Calculated minimum optical phonon frequency, formation energy and maximum zone-centre phonon frequency without LO shift, crystals of space group Cmmm

The following table holds minimum optical phonon frequency, formation energy and maximum zone-centre phonon frequency without LO shift of 10 crystals of space group Cmmm, as computed with SevenNet-0 in SevenNet. The mean atomic mass follows from the formula of each crystal and is no output of the calculations.

| crystal | min. optical phonon at Γ (cm⁻¹) | mean atomic mass (u) | formation energy (eV/atom) | max. phonon at Γ, no LO shift (cm⁻¹) |
|---|---|---|---|---|
| GeSnO4 | 133.46 | 42.6 | -1.64 | 757 |
| Ge3SnSe4 | -117.28 | 81.6 | -0.25 | 150 |
| MnCo2Pt5 | 37.51 | 143.5 | -0.12 | 185 |
| Ba2Br2O | 25.37 | 90.1 | -2.41 | 339 |
| Zn2SiO4 | 80.84 | 31.8 | -1.83 | 820 |
| Cu2AgF4 | -39.70 | 44.4 | -1.16 | 490 |
| VSnS4 | -96.27 | 49.6 | -0.41 | 328 |
| Ta2PdO6 | -105.88 | 62.7 | -2.18 | 837 |
| BaSrPb2O6 | -74.32 | 73.5 | -1.73 | 550 |
| ScAlIn2N4 | -160.82 | 44.7 | -0.54 | 632 |

The formation energy spans from -2.41 eV/atom for Ba2Br2O to -0.12 eV/atom for MnCo2Pt5. We see a general tendency for a higher maximum zone-centre phonon frequency without LO shift to go with a lower formation energy. Compare GeSnO4 with Ba2Br2O: the maximum zone-centre phonon frequency without LO shift of GeSnO4 is higher (757 cm⁻¹ against 339 cm⁻¹), and still its formation energy is higher, at -1.64 eV/atom against -2.41 eV/atom. Reading the table: negative frequencies are imaginary ones, and they show that this form of the structure is not stable.